Calculations with r2SCAN+rVV10 in VASP give the minimum direct gap, electron affinity and ionisation energy listed below for 9 films that contain phosphorus. All calculations use crystal structures that had previously been relaxed with r2SCAN.

| crystal | crystal structure | film | minimum direct gap (eV) | electron affinity (eV) | ionisation energy (eV) |
|---|---|---|---|---|---|
| Mg4PBr5(10-10) | P-62m | 13.6 Å | 3.0 | 2.94 | 5.791 |
| AlInAsP(100) | Pmn2_1 | 4.1 Å | 2.2 | 3.65 | 5.839 |
| In2SbP(11-20) | P3m1 | 8.9 Å | 1.3 | 3.86 | 5.177 |
| InBP2(11-20) | R3m | 5.4 Å | 0.5 | 4.09 | 4.321 |
| In2AsP(11-20) | P3m1 | 4.2 Å | 2.2 | 3.52 | 5.681 |
| Ga2PN(11-20) | R3m | 7.0 Å | 1.3 | 4.25 | 5.547 |
| MgGeP2(010) | Pna2_1 | 16.3 Å | 1.9 | 4.05 | 5.673 |
| BP(110) | zinc blende | 14.4 Å | 1.6 | 5.12 | 5.724 |
| In3As2P(100) | I-4m2 | 8.5 Å | 1.2 | 4.00 | 5.232 |

Among these crystals, the minimum direct gap of Mg4PBr5(10-10) is the largest, at 3.0 eV. That of InBP2(11-20) is the smallest, at 0.5 eV. The table shows a tendency for the ionisation energy to be higher in crystals whose minimum direct gap is larger. One exception concerns Mg4PBr5(10-10) and AlInAsP(100). The minimum direct gap is larger for Mg4PBr5(10-10) (3.0 eV) than for AlInAsP(100) (2.2 eV), while the ionisation energy of Mg4PBr5(10-10), at 5.791 eV, is lower than that of AlInAsP(100), at 5.839 eV.